### A computational survey of defect formation energy and outward shift of the neighbours in barium vacancies

This table lists 13 barium vacancies together with their defect formation energy and outward shift of the neighbours, each computed with PBEsol as implemented in the unnamed plane-wave code.

| crystal | crystal structure | defect | defect formation energy (eV) | mean outward shift of neighbours (Å) |
|---|---|---|---|---|
| BaZnGaPt | R3m | Ba vacancy, cell of 31 atoms | 2.3 | −0.02 |
| BaSi2 | P4_332 | Ba vacancy, cell of 47 atoms | 3.0 | −0.01 |
| BaMn2As2 | I4/mmm | Ba vacancy, cell of 24 atoms | 3.2 | −0.03 |
| Ba3Zn2Au2P4 | P-3m1 | Ba vacancy (next to 6 Au and 6 P), cell of 32 atoms | 3.3 | 0.00 |
| BaCaAu2Sb2 | P-3m1 | Ba vacancy, cell of 23 atoms | 3.7 | −0.02 |
| BaAgBi | P6_3/mmc | Ba vacancy, cell of 23 atoms | 3.9 | −0.04 |
| Ba2TiNbO6 | P4/mmm | Ba vacancy, cell of 29 atoms | 4.1 | 0.05 |
| Ba2GaSnP | P2_1/m | Ba vacancy (3-fold site), cell of 29 atoms | 4.3 | 0.07 |
| BaAg2O2 | I4_1/amd | Ba vacancy, cell of 29 atoms | 6.2 | 0.46 |
| BaZrS3 | Pnma | Ba vacancy, cell of 39 atoms | 7.0 | 0.04 |
| BaScIO2 | Cmcm | Ba vacancy, cell of 29 atoms | 8.4 | 0.38 |
| BaZrO3 | cubic perovskite | Ba vacancy, cell of 39 atoms | 8.7 | 0.13 |
| BaTiO3 | P4mm | Ba vacancy, cell of 29 atoms | 9.2 | 0.04 |

The largest outward shift of the neighbours in the table belongs to the Ba vacancy in BaAg2O2 (0.46 Å), and the smallest to the Ba vacancy in BaAgBi (−0.04 Å). On the whole, the data show a positive tendency, with a larger outward shift of the neighbours mostly found alongside a higher defect formation energy. Comparing the Ba vacancy in BaAgBi with the Ba vacancy in BaSi2 illustrates a departure from the trend. With a defect formation energy of 3.9 eV against 3.0 eV, the Ba vacancy in BaAgBi might be expected to follow the pattern, yet its outward shift of the neighbours of −0.04 Å is smaller than the −0.01 Å found for the Ba vacancy in BaSi2. The 5 crystals that contain oxygen have a mean outward shift of the neighbours of 0.21 Å, compared with 0.00 Å for the remainder. All defects are treated as neutral, and their energies refer to atoms exchanged with the pure elements.